I ran PBEsol calculations in the unnamed plane-wave code for 11 antimony-doped crystals that contain germanium, and the table gives the resulting substitution energy, maximum gap near the Fermi level and distance to the site's neighbours.

```
crystal   crystal structure                                                                defect  substitution energy (eV)  max. gap near the Fermi level (eV)  mean distance to neighbours (Å)
Si4Ge                  R-3m                                            Sb-doped, cell of 40 atoms                     0.900                                0.21                             2.57
Si3Ge4Sn         I2_12_12_1                                            Sb-doped, cell of 32 atoms                     0.811                                0.21                             2.64
Ge3Sn3N8                 C2                                            Sb-doped, cell of 28 atoms                     2.473                                0.22                             2.03
SiGe                  P-6m2  Sb-doped, +0.8% biaxial strain in the (0001) plane, cell of 36 atoms                     0.833                                0.26                             2.60
Si3Ge                    Cm                                            Sb-doped, cell of 24 atoms                     0.920                                0.33                             2.58
GeSn3O8                C2/m                                            Sb-doped, cell of 48 atoms                     1.282                                0.67                             2.02
Si3Ge3N8                P-6                                            Sb-doped, cell of 28 atoms                     6.259                                1.36                             2.04
Ge2SnO6                C2/c                                            Sb-doped, cell of 36 atoms                     1.743                                1.66                             2.11
Zr3GeO8                Cmmm                                            Sb-doped, cell of 48 atoms                     6.660                                1.72                             2.08
SiGe3O8                  C2                                            Sb-doped, cell of 24 atoms                     2.374                                1.84                             1.99
Si3GeO8                  C2                                            Sb-doped, cell of 48 atoms                     6.523                                2.20                             1.97
```

At the upper end of the distance to the site's neighbours values is Sb-doped Si3Ge4Sn with 2.64 Å. At the lower end is Sb-doped Si3GeO8 with 1.97 Å. Crystals with a larger distance to the site's neighbours tend to have a lower substitution energy, although the trend is not strict.

One departure from the trend: Sb-doped Zr3GeO8 has a larger distance to the site's neighbours than Sb-doped SiGe3O8 (2.08 Å versus 1.99 Å), while its substitution energy is higher (6.660 eV versus 2.374 eV). The same departure from the tendency appears for Sb-doped Si3Ge3N8 and Sb-doped GeSn3O8. Although Sb-doped Si3Ge3N8 has the larger distance to the site's neighbours of the two (2.04 Å versus 2.02 Å), its substitution energy is higher: 6.259 eV against 1.282 eV. All defects considered are neutral. Their energies are given for atoms exchanged with the pure elements.